**Defect formation energy and gap between filled and empty levels of oxygen vacancies**

The table below lists the defect formation energy and gap between filled and empty levels of 15 oxygen vacancies, all calculated with PBEsol in Quantum ESPRESSO 7.5.

| crystal | crystal structure | defect | defect formation energy (eV) | gap between filled and empty levels (eV) |
|---|---|---|---|---|
| NaLiNb2O6 | R3 | O vacancy (3-fold site), cell of 39 atoms | 5.9 | 0.08 |
| ZrHf2TiO8 | P-42m | O vacancy (3-fold site), cell of 23 atoms | 6.0 | 0.25 |
| ZnNi3O4 | R-3m | O vacancy (next to 4 Ni and 2 Zn), cell of 31 atoms | 2.8 | 0.46 |
| NaScO2 | R-3m | O vacancy, cell of 27 atoms | 6.8 | 0.83 |
| SiPbO3 | cubic perovskite | O vacancy, cell of 39 atoms | 5.1 | 0.83 |
| AlBiO3 | R3c | O vacancy, cell of 39 atoms | 4.9 | 0.83 |
| Ba2CdWO6 | Fm-3m | O vacancy, cell of 29 atoms | 4.1 | 1.13 |
| GeSn3O8 | Cmmm | O vacancy (site 2 of 3), cell of 23 atoms | 3.7 | 1.29 |
| MgZnO2 | P3m1 | O vacancy (next to 4 Zn), cell of 31 atoms | 3.9 | 1.97 |
| SiGe3O8 | C2/m | O vacancy (site 3 of 3), cell of 35 atoms | 4.4 | 2.34 |
| ZnSiO3 | C2/m | O vacancy (next to 3 Si and 1 Zn), cell of 29 atoms | 5.7 | 2.49 |
| Al3InO6 | Cm | O vacancy (next to 3 Al), cell of 29 atoms | 6.6 | 2.52 |
| LiGaSiO4 | C2/m | O vacancy (4-fold site), cell of 27 atoms | 5.2 | 2.57 |
| RbHf2GaO6 | P4/mmm | O vacancy (4-fold site), cell of 29 atoms | 1.9 | 2.70 |
| MgZnSi2O6 | R3 | O vacancy (next to 2 Si and 1 Zn), cell of 39 atoms | 5.5 | 3.36 |

The defect formation energy does not follow the gap between filled and empty levels in any obvious way in this set. If you separate out the 5 crystals that contain silicon, their mean gap between filled and empty levels is 2.32 eV, compared with 1.21 eV for the rest.

Each defect is neutral, and its energy is counted relative to the pure elements for any atoms added or removed.